The values in the table below are the mean nearest-neighbour distance and layer spacing of 19 sheets that contain germanium, calculated with rev-vdW-DF2 using VASP.

| crystal | form | mean nearest-neighbour distance (Å) | layer spacing (Å) |
|---|---|---|---|
| Sc2Ge2Se5 | 2 layers | 2.720 | 15.882 |
| GeSnPbTe4 | 2 layers | 2.985 | 13.804 |
| YbGePI | 3 layers | 2.770 | 7.890 |
| GeSnBi4Se8 | 2 layers | 2.842 | 13.308 |
| CrGeTe3 | 2 layers | 2.608 | 6.828 |
| Ge2TeSe | 2 layers | 2.687 | 5.973 |
| GeBiSbS4 | parallel, S over S | 2.678 | 13.576 |
| GeSnTeS | 3 layers | 2.663 | 5.962 |
| Ge2C3 | 2 layers | 1.806 | 15.565 |
| GeSb2S4 | turned 180°, S over a deeper S | 2.657 | 12.819 |
| GeSnSe4 | 2 layers | 2.630 | 6.009 |
| Ge3SnAsS2Cl | 2 layers | 2.496 | 10.697 |
| GeSb2Te2S2 | 2 layers | 2.833 | 13.134 |
| In2GeTe4 | 2 layers | 2.915 | 13.586 |
| GeTeSe | 4 layers | 2.702 | 6.447 |
| VInGeC | 2 layers | 2.320 | 8.238 |
| SiGeSn3C3 | 2 layers | 2.045 | 14.858 |
| GeSb2Te3S | 2 layers | 2.892 | 13.418 |
| CdGeSe2 | 2 layers | 2.605 | 7.811 |

In this set of crystals, knowing the mean nearest-neighbour distance tells you little about the layer spacing. Ge2TeSe and GeBiSbS4 have nearly the same mean nearest-neighbour distance, 2.687 Å and 2.678 Å, yet their layer spacings differ clearly, at 5.973 Å and 13.576 Å.